For 14 crystals of space group P4/nmm, we calculated the volume per atom, formation energy and maximum atomic spin moment with PBE, using VASP. The results are collected in the table below. The mean atomic mass is given for reference and follows from the formula, not from the calculations.

| crystal | mean atomic mass (u) | volume per atom (Å³) | formation energy (eV/atom) | max. spin moment of an atom (μB) |
|---|---|---|---|---|
| FeNi | 57.27 | 11.28 | -0.02 | 2.53 |
| Ta4Co2WMo | 140.18 | 15.82 | -0.11 | 1.07 |
| BaCo2BiSb | 117.19 | 22.84 | -0.18 | 0.98 |
| LaCo3Si | 68.76 | 15.83 | -0.29 | 1.20 |
| BaCo2Sb2 | 99.74 | 21.81 | -0.32 | 0.88 |
| ScMnGa2Ni | 59.61 | 15.79 | -0.36 | 2.70 |
| CaMnSi | 41.03 | 20.01 | -0.37 | 2.11 |
| LaCoCuSn2 | 99.76 | 21.12 | -0.42 | 0.00 |
| CaMnSb2 | 84.63 | 25.48 | -0.48 | 3.62 |
| EuAgPdAs2 | 103.22 | 20.92 | -0.68 | 6.53 |
| EuPdRuAs2 | 101.86 | 19.06 | -0.74 | 6.49 |
| LaNi2As2 | 81.23 | 17.32 | -0.87 | 0.00 |
| NdRh2As2 | 99.98 | 18.51 | -0.92 | 3.06 |
| LaCoAsO | 72.19 | 17.43 | -1.88 | 0.55 |

Among these crystals, FeNi has the highest formation energy, -0.02 eV/atom, and LaCoAsO the lowest, -1.88 eV/atom. Sorting the crystals by volume per atom does not bring any clear order into their formation energies.

Volumes obtained with PBE are usually slightly larger than measured, which makes the densities slightly too low.